## Results for point defects in crystals that contain titanium: change in volume per atom and maximum gap near the Fermi level

Below are calculated change in volume per atom and maximum gap near the Fermi level for 17 point defects in crystals that contain titanium. The values come from r2SCAN calculations run in VASP 6.6.1.

| crystal | crystal structure | defect | change in volume (%) | max. gap near the Fermi level (eV) |
|---|---|---|---|---|
| MgTiO3 | R3c | Ta-doped, cell of 40 atoms | 1.1 | 3.82 |
| TiZnO3 | R-3 | Hg-doped, cell of 40 atoms | 2.4 | 3.22 |
| TiZn2O4 | P4_322 | Zr-doped, cell of 28 atoms | 2.4 | 2.89 |
| Ba2HfTiO6 | Fm-3m | Zr-doped, cell of 40 atoms | 0.4 | 2.86 |
| HfTi3O8 | C222 | Cl-doped, cell of 36 atoms | 2.3 | 2.74 |
| SrTiO3 | cubic perovskite | Mg-doped, cell of 35 atoms | 1.3 | 2.62 |
| BaSrTi2O6 | Pmm2 | Hf-doped, cell of 40 atoms | 1.8 | 2.57 |
| BaSr2Ti3O9 | P-3m1 | Hf-doped, cell of 30 atoms | 2.4 | 2.36 |
| HfTiO4 | C2/m | 25% Bi | 5.3 | 2.03 |
| Ba2TiSnO6 | Amm2 | 8.33% F | 2.3 | 1.98 |
| Ba2ZrTiO6 | Fm-3m | Sb-doped, cell of 40 atoms | 0.2 | 1.76 |
| TiSi2GeO8 | Immm | N-doped, cell of 36 atoms | 0.7 | 1.75 |
| Li2Ti6O13 | C2/m | 7.69% N | 1.2 | 1.75 |
| TiSiC2 | P6_3mc | Zr-doped, cell of 32 atoms | 1.7 | 1.32 |
| SrTi2PbO6 | Pmm2 | 16.7% N | 12.1 | 1.25 |
| KLaTi2O6 | P4/mmm | 8.33% N | 0.9 | 1.10 |
| MgTiN2 | Pnma | S-doped, cell of 32 atoms | 3.8 | 1.00 |

In the table, S-doped MgTiN2 has the smallest maximum gap near the Fermi level, 1.00 eV, and Ta-doped MgTiO3 the largest, 3.82 eV. Maximum gap near the Fermi level and change in volume per atom show no consistent trend with respect to each other here.